## Defect formation energy, maximum shift of a host atom and gap between filled and empty levels of oxygen vacancies in crystals that contain oxygen

Table 1 gives calculated values of defect formation energy, maximum shift of a host atom and gap between filled and empty levels for 7 oxygen vacancies in crystals that contain oxygen. The calculations used PBEsol and were run in VASP.

| crystal | crystal structure | defect | defect formation energy (eV) | max. shift of a host atom (Å) | gap between filled and empty levels (eV) |
|---|---|---|---|---|---|
| AlGaIn2O6 | P-6m2 | O vacancy (next to 1 Al), cell of 29 atoms | 4.714 | 0.2 | 0.51 |
| ZrTiO4 | P2_1/m | O vacancy (site 1 of 4), cell of 23 atoms | 6.263 | 0.2 | 0.52 |
| Ba2ZrSnO6 | I4/m | O vacancy (site 2 of 2), cell of 29 atoms | 4.564 | 0.3 | 2.47 |
| Al2Ga2GeO8 | C2/m | O vacancy (next to 1 Ga and 2 Ge), cell of 25 atoms | 4.476 | 0.3 | 2.54 |
| ZrHfGe2O8 | P422 | O vacancy, cell of 23 atoms | 4.175 | 0.3 | 2.54 |
| Zn2CdO3 | P6_3mc | O vacancy (next to 1 Cd and 3 Zn), cell of 35 atoms | 3.348 | 0.5 | 0.49 |
| KPH2SO3 | Cm | O vacancy (next to 1 H), cell of 31 atoms | 3.693 | 1.0 | 4.62 |

- In most cases, a higher defect formation energy goes with a smaller maximum shift of a host atom.
- The trend does not hold for the O vacancy in KPH2SO3 relative to the O vacancy in Zn2CdO3. The defect formation energy is higher for the O vacancy in KPH2SO3 (3.693 eV) than for the O vacancy in Zn2CdO3 (3.348 eV). The maximum shift of a host atom of the O vacancy in KPH2SO3 (1.0 Å) is nonetheless larger than that of the O vacancy in Zn2CdO3 (0.5 Å).
- Of the crystals listed, the O vacancy in ZrTiO4 has the highest defect formation energy, at 6.263 eV. The lowest defect formation energy belongs to the O vacancy in Zn2CdO3, at 3.348 eV.
- The 3 crystals that contain zirconium have a mean defect formation energy of 5.001 eV. The remaining crystals average 4.058 eV.